We calculated formation energy, elastic constant C44 and mean nearest-neighbour distance for 15 crystals of space group I4/mmm that contain copper with SevenNet-0, using SevenNet. The table gives the results.

| crystal | formation energy (eV/atom) | C44 (GPa) | mean nearest-neighbour distance (Å) |
|---|---|---|---|
| CaLa2Cu2O6 | -2.3322 | 19 | 2.119 |
| La2Cu2PbO6 | -1.9451 | 17 | 2.144 |
| HfCu2Si2 | -0.4293 | 37 | 2.422 |
| CoCu8 | 0.0764 | 48 | 2.534 |
| Nd2CuS4 | -1.4223 | 14 | 2.534 |
| Mg4CuS5 | -1.1114 | 35 | 2.538 |
| Al6CuPt2 | -0.6999 | 32 | 2.539 |
| V3Cu2 | 0.0634 | 36 | 2.553 |
| La2CuS4 | -1.5690 | 22 | 2.568 |
| NiCu2Ag | 0.1403 | 46 | 2.634 |
| Ti3Cu2 | -0.1252 | 64 | 2.663 |
| Mg4CuSe5 | -0.9421 | 27 | 2.679 |
| Ta3Cu2 | 0.0251 | 37 | 2.711 |
| Ta2CuIr | -0.1869 | 63 | 2.780 |
| Ta2CuRh | -0.1066 | 69 | 2.799 |

Where the formation energy is higher, the elastic constant C44 is mostly higher as well. V3Cu2 departs from this. Its formation energy is higher than that of Ta2CuIr (0.0634 eV/atom against -0.1869 eV/atom), yet its elastic constant C44 is lower (36 GPa against 63 GPa).